# Comparing density of states near the Fermi level and work function among films with (100) faces

We begin with a table of 14 films with (100) faces. It shows the density of states near the Fermi level and work function of each crystal, calculated in VASP 6.6.1 with PBEsol. The geometry of each crystal was fixed in advance by a relaxation with PBE.

```
crystal,crystal structure,film,DOS within 0.2 eV of the Fermi level (states/eV per atom),work function (eV)
FeCoPd(100),I4mm,4.3 Å,0.99,4.4
PdIr2(100),I4/mmm,4.1 Å,1.88,5.0
WSi2(100),I4/mmm,4.8 Å,0.85,5.0
PdSi(100),Pnma,11.2 Å,0.41,4.9
PtGe(100),Pnma,11.6 Å,0.35,4.9
Al2Pt(100),I4/mcm,12.2 Å,0.42,4.1
Al6Co(100),C2/m,4.3 Å,0.67,4.3
ZrAl3(100),I4/mmm,7.9 Å,0.69,4.2
TiTa2W3(100),P2/m,8.4 Å,1.14,4.0
TaNbN(100),P4/nmm,7.9 Å,0.73,3.7
TaPtWSi2Ge(100),–,"8 Å, Pt at the surface",0.67,4.9
AlCu(100),C2/m,15.9 Å,0.29,4.1
Mn2Al5(100),P4/mbm,13.2 Å,0.58,4.2
MoSiGe(100),I4mm,9.8 Å,0.57,4.8
```

It is useful to divide the table into two groups. For the 4 crystals that contain silicon, the mean work function is 4.9 eV. For the other crystals it is 4.3 eV. In this table, work function and density of states near the Fermi level show no clear relation to each other.